## Computed values for films with (001) faces that contain nitrogen: ionisation energy, electron affinity and mean nearest-neighbour distance

The table covers 8 films with (001) faces that contain nitrogen. Its columns give the ionisation energy, electron affinity and mean nearest-neighbour distance, as calculated with r2SCAN in VASP.

| crystal | crystal structure | film | ionisation energy (eV) | electron affinity (eV) | mean nearest-neighbour distance (Å) |
|---|---|---|---|---|---|
| InAlN2(001) | – | 8 Å, In at the surface | 1.8 | 1.465 | 2.020 |
| Hf2N2O(001) | C2/c | 4.8 Å | 2.6 | 1.892 | 1.978 |
| Sc2AlN3(001) | I4/mmm | 6.5 Å | 3.0 | 1.867 | 2.047 |
| YSc4N5(001) | I4/m | 9.1 Å | 3.5 | 2.948 | 2.215 |
| ScBN2(001) | C2/m | 4.9 Å | 4.6 | 4.499 | 1.656 |
| AlN(001) | rock salt | 10.1 Å | 4.9 | 1.053 | 2.006 |
| YWN3(001) | C2/c | 5.8 Å | 5.4 | 3.417 | 1.937 |
| TaNO(001) | C2/m | 6.4 Å | 6.2 | 3.908 | 1.930 |

The smallest mean nearest-neighbour distance is found for ScBN2(001), with 1.656 Å. The largest is found for YSc4N5(001), with 2.215 Å. The table shows a tendency. The larger the mean nearest-neighbour distance, the smaller the electron affinity, in most cases. The tendency does not hold for YSc4N5(001) and AlN(001). The mean nearest-neighbour distance of YSc4N5(001) is larger: 2.215 Å against 2.006 Å. But its electron affinity is larger: 2.948 eV against 1.053 eV.